# Table of elastic constant C33, mean nearest-neighbour distance and elastic constant C13 for crystals that contain gallium

This table contains calculated elastic constant C33, mean nearest-neighbour distance and elastic constant C13 for 8 crystals that contain gallium. Method: SevenNet-l3i5. Code: SevenNet 0.13.0.

```
crystal	C33 (GPa)	mean nearest-neighbour distance (Å)	C13 (GPa)
HfTiGaCuO6 (R3)	197.1	1.9540	84
Ga2InSbN4 (P-42m)	203.2	2.0530	123
ScGaIn2O6 (P-6m2)	243.2	2.0581	99
Lu3GaInN5 (R3m)	327.8	2.3137	112
Ga5As2P3 (R3m)	124.2	2.3994	34
AlGa2In2As5 (R3m)	99.4	2.5310	34
AlGa3Sb2As2 (P-4m2)	76.5	2.5728	40
GaHgSbTe (R3m)	54.7	2.7215	19
```

The elastic constant C33 ranges from 54.7 GPa for GaHgSbTe to 327.8 GPa for Lu3GaInN5. The table shows a broad positive relation between elastic constant C13 and elastic constant C33: a higher elastic constant C13 usually accompanies a higher elastic constant C33. Counter to this, AlGa3Sb2As2 combines a higher elastic constant C13 than Ga5As2P3 (40 GPa against 34 GPa) with a lower elastic constant C33 (76.5 GPa against 124.2 GPa). Within the table, the 4 crystals that contain indium show a mean elastic constant C33 of 218.4 GPa, compared with 113.1 GPa for those that do not.